Calculated densities of states near the Fermi level of crystals of four elements

Calculations with PBEsol in GPAW 26.7.0 give the densities of states near the Fermi level of the 11 crystals of four elements listed below. All calculations start from structures that had been relaxed with PBE. Unlike the other columns, the mean atomic mass comes from the chemical formula, not from the calculations. Calculations of this kind do not show whether all of these crystals can be made. Some of them exist only on paper.

<table>
<tr><th>crystal</th><th>DOS within 0.2 eV of the Fermi level (states/eV per atom)</th><th>mean atomic mass (u)</th></tr>
<tr><td>InAgAu3Bi (P-6m2)</td><td>0.36</td><td>170</td></tr>
<tr><td>InAu2PdSn (P3m1)</td><td>0.32</td><td>147</td></tr>
<tr><td>CuAgAu2Sn2 (Immm)</td><td>0.36</td><td>134</td></tr>
<tr><td>Al2AgPdSn2 (P-6m2)</td><td>0.34</td><td>84</td></tr>
<tr><td>Mn2GaAg4Si (R-3m)</td><td>0.33</td><td>80</td></tr>
<tr><td>Zn2CdSbP (P4mm)</td><td>0.37</td><td>79</td></tr>
<tr><td>Cs2MnAuCl6 (P-3m1)</td><td>0.55</td><td>73</td></tr>
<tr><td>CoNiRuGe6 (P3m1)</td><td>0.50</td><td>73</td></tr>
<tr><td>Sc4AlInFe2 (Pmmm)</td><td>0.38</td><td>54</td></tr>
<tr><td>TiNi3Si3Ge (Pm)</td><td>0.58</td><td>48</td></tr>
<tr><td>Na2CoNiO4 (P-3m1)</td><td>0.38</td><td>28</td></tr>
</table>

Crystals with a higher mean atomic mass mostly have a lower density of states near the Fermi level. The tendency does not hold for InAgAu3Bi and Mn2GaAg4Si. The mean atomic mass of InAgAu3Bi is higher (170 u against 80 u), but its density of states near the Fermi level is higher (0.36 states/eV per atom against 0.33 states/eV per atom). Averaged over the 3 crystals that contain nickel, the density of states near the Fermi level is 0.49 states/eV per atom. For the remaining crystals it is 0.38 states/eV per atom. Of all entries, TiNi3Si3Ge shows the highest density of states near the Fermi level and InAu2PdSn the lowest density of states near the Fermi level.